### Calculated formation energy and volume per atom of crystals that contain phosphorus

For 12 crystals that contain phosphorus, we calculated the formation energy and volume per atom with PBE in VASP 6.6.1, and the results are collected in the table below. Mean atomic masses were taken from the formulas and are not results of the calculations.

| crystal | structure | formation energy (eV/atom) | volume per atom (Å³) | mean atomic mass (u) |
|---|---|---|---|---|
| RuMoP | P-62m | −0.498 | 13.7 | 76 |
| NaScBi2P2 | Pm | −0.363 | 25.7 | 91 |
| TaPO4 | Cmcm | −2.129 | 11.3 | 46 |
| SnP | P-3m1 | −0.007 | 26.1 | 75 |
| Nb3AsP2 | Cm | −0.917 | 16.5 | 69 |
| Cr2CoP3 | Pm | −0.558 | 12.0 | 43 |
| HoCr2BP | Cmcm | −0.512 | 13.9 | 62 |
| Ga3In3As2P4 | Cm | −0.293 | 24.6 | 69 |
| AlIn3Sb2P2 | Amm2 | −0.163 | 29.6 | 85 |
| GaP | Pa-3 | −0.252 | 19.2 | 50 |
| TaMnP | Pnma | −0.775 | 13.0 | 89 |
| Fe3Ni3P2 | C2 | −0.396 | 11.1 | 51 |

At −0.007 eV/atom, the formation energy of SnP is the highest in the table. That of TaPO4, −2.129 eV/atom, is the lowest. Crystals with a larger volume per atom tend to have a higher formation energy as well.

Exceptions do occur. Nb3AsP2 has a larger volume per atom than Fe3Ni3P2 (16.5 Å³ against 11.1 Å³), yet its formation energy is lower (−0.917 eV/atom against −0.396 eV/atom). TaPO4 and Fe3Ni3P2 have nearly the same volume per atom (11.3 Å³ and 11.1 Å³) but clearly different formation energies (−2.129 eV/atom and −0.396 eV/atom).